**Calculated gap between filled and empty levels and maximum atomic spin moment of fluorine interstitials**

Calculated values of the gap between filled and empty levels and maximum atomic spin moment are reported for 7 fluorine interstitials. The unnamed code was used throughout, with r2SCAN as the method. The crystal structures had been relaxed beforehand with PBE.

```
crystal   crystal structure                                                                   defect  gap between filled and empty levels (eV)  max. spin moment of an atom (μB)
RbNaH2O2                 Pm  F interstitial, +1% biaxial strain in the (001) plane, cell of 37 atoms                                       0.0                             0.064
Ca3PbF8              P4/mmm                                         F interstitial, cell of 25 atoms                                       0.4                             0.185
Si2GeO6                  C2                                         F interstitial, cell of 37 atoms                                       0.9                             0.500
ZrZnF6                Fm-3m                                         F interstitial, cell of 33 atoms                                       1.0                             0.513
MgZn3O4               Pm-3m                                         F interstitial, cell of 33 atoms                                       1.3                             0.478
TiSn3O8                C222                                         F interstitial, cell of 37 atoms                                       1.4                             0.658
GeO2               P4_2/mnm                                         F interstitial, cell of 25 atoms                                       1.9                             0.624
```

Among the crystals considered, the F interstitial in TiSn3O8 has the largest maximum atomic spin moment, at 0.658 μB, while the smallest maximum atomic spin moment, 0.064 μB, is obtained for the F interstitial in RbNaH2O2. In most cases, the maximum atomic spin moment is larger where the gap between filled and empty levels is larger. Contrary to this tendency, the F interstitial in MgZn3O4 has a larger gap between filled and empty levels than the F interstitial in Si2GeO6 (1.3 eV against 0.9 eV), while its maximum atomic spin moment is smaller (0.478 μB against 0.500 μB).